# Calculated values of shear modulus, formation energy and density for crystals that contain nitrogen

The table reports shear modulus, formation energy and density for 10 crystals that contain nitrogen. These values were not measured but calculated, with LDA in VASP.

```
crystal    structure  shear modulus (GPa)  formation energy (eV/atom)  density (g/cm³)
TaN          WC type                  264                     -1.5677            15.41
WN          wurtzite                   77                     -0.4269            14.35
HfNbN2        P4/mmm                  163                     -1.8215            11.58
Fe4N           Pm-3m                  122                     -0.2111             8.14
YScGa2N4        P2/m                   83                     -1.1945             6.32
ScAl2InN4       Pmmm                  155                     -1.1641             5.53
Sc2VN3         P-3m1                  197                     -2.0312             5.14
BeGeN2         I-42d                  148                     -0.9230             4.99
GaAlN2         P-4m2                  117                     -1.2628             4.84
Li5InTeN2     P4/mmm                   27                     -0.5392             3.60
```

The highest shear modulus in the table is found for TaN (264 GPa), and the lowest shear modulus for Li5InTeN2 (27 GPa). Crystals with a higher shear modulus tend to have a lower formation energy. Counter to the trend, Fe4N shows a formation energy of -0.2111 eV/atom, which is higher than the -1.1945 eV/atom found for YScGa2N4, even though Fe4N has the higher shear modulus (122 GPa against 83 GPa).